# Point defects in crystals that contain boron: calculated change in volume per atom and substitution energy

Listed below are 10 point defects in crystals that contain boron together with their change in volume per atom and substitution energy, as calculated with PBEsol in VASP 6.6.1.

| crystal | crystal structure | defect | change in volume (%) | substitution energy (eV) |
|---|---|---|---|---|
| YRh3B | Pm-3m | Zr-doped, cell of 35 atoms | −0.6 | −0.2 |
| KB6 | Pm-3m | S-doped, cell of 28 atoms | 2.6 | −1.4 |
| Mn2B | I4/mcm | S-doped, cell of 24 atoms | 2.7 | 1.5 |
| TaBO4 | I4_1/amd | W-doped, cell of 36 atoms | 0.1 | 3.9 |
| B3AsP2 | Imm2 | Sn-doped, cell of 30 atoms | 1.7 | 2.3 |
| Rh6Sn5B2 | P-62m | O-doped, cell of 26 atoms | 0.2 | 1.9 |
| V5SiB2 | I4/mcm | O-doped, cell of 32 atoms | −0.7 | −0.7 |
| AlBP2 | P-4m2 | Si-doped, cell of 32 atoms | 0.1 | 1.4 |
| InBSb2 | P-4m2 | Ge-doped, cell of 32 atoms | −0.9 | 0.4 |
| HfB2 | P6/mmm | N-doped, +1.6% biaxial strain in the (0001) plane, cell of 24 atoms | −0.3 | 3.3 |

The change in volume per atom does not follow the substitution energy in any recognisable way across this set. In this set, no crystal exceeds W-doped TaBO4 in substitution energy (3.9 eV), and none falls below S-doped KB6 (−1.4 eV). All defects considered here are neutral. Their energies are given for atoms exchanged with the pure elements.